# Computed longitudinal speed of sound, transverse speed of sound and volume per atom for a set of crystals of four elements

The following table contains calculated values of longitudinal speed of sound, transverse speed of sound and volume per atom for 11 crystals of four elements. The calculations were carried out in UPET with PET-OMAD-S. The mean atomic mass is not calculated in the same way as the other columns. It is obtained from the formula alone.

```
crystal	longitudinal speed of sound (km/s)	transverse speed of sound (km/s)	volume per atom (Å³)	mean atomic mass (u)
SiGeSnPb5 (P222)	2.69	1.310	35.056	157
AlGaSbAs (Pc)	4.53	2.563	25.652	73
AlGa3Te2S4 (Cm)	3.59	2.172	25.075	62
KNa3Ag8S6 (Cm)	3.32	1.624	20.244	65
Mg2ZnGe3S6 (P2/m)	5.78	3.295	17.957	44
BaSrMo2O8 (I-4)	4.54	2.382	15.410	45
Ti2WSi5Ge (C2)	6.88	4.167	13.854	55
AlGa3In2N6 (Cm)	6.65	3.630	12.530	46
ZrSi4GeN8 (Pm)	8.39	3.915	11.854	28
ZnCdC2O6 (R-3)	5.98	3.001	10.331	30
ZrSi4GeN8 (F-43m)	9.27	4.917	9.448	28
```

- A higher transverse speed of sound mostly goes with a higher longitudinal speed of sound in this table, but not in every case.
- The trend does not hold everywhere. Compared with BaSrMo2O8, AlGaSbAs has a higher transverse speed of sound (2.563 km/s against 2.382 km/s), but its longitudinal speed of sound is lower (4.53 km/s against 4.54 km/s).
- Of all crystals in the table, ZrSi4GeN8 (F-43m) has the highest transverse speed of sound, 4.917 km/s, while SiGeSnPb5 has the lowest transverse speed of sound, 1.310 km/s.
- The 3 crystals that contain nitrogen have a mean transverse speed of sound of 4.154 km/s. For the others, a mean of 2.564 km/s is found.